**Calculated formation energies for crystals that contain silicon**

For 7 crystals that contain silicon, I give the formation energies below. These are calculated values, obtained with PBE as implemented in CP2K 2026.2. Mean atomic masses come from the chemical formulas and are not part of the computed results.

```
crystal      structure  mean atomic mass (u)  formation energy (eV/atom)
Zr2TiPdSi4          Pm                  56.1                       -0.62
ZrHfSiGeS8         I-4                  52.2                       -0.86
Ni8Si7Ge            Cm                  46.2                       -0.48
TiCo2PdSi8      P4/mmm                  41.4                       -0.30
Hf2TaSi9C12       P31m                  39.0                       -0.13
Ti2NbVSi8         Pmm2                  38.7                       -0.44
Ti2NbVSi8         Amm2                  38.7                       -0.43
```

Of all entries, Hf2TaSi9C12 shows the highest formation energy, -0.13 eV/atom. At the other end is ZrHfSiGeS8, with -0.86 eV/atom. I see a tendency for a higher mean atomic mass to go with a lower formation energy. It is not without exceptions. Compare TiCo2PdSi8 with Ti2NbVSi8 (Pmm2): TiCo2PdSi8 has the higher mean atomic mass (41.4 u versus 38.7 u), but a formation energy (-0.30 eV/atom) that is higher than that of Ti2NbVSi8 (Pmm2) (-0.44 eV/atom). The mean atomic mass hardly differs between Hf2TaSi9C12 (39.0 u) and Ti2NbVSi8 (Amm2) (38.7 u), while the formation energy does, at -0.13 eV/atom against -0.43 eV/atom.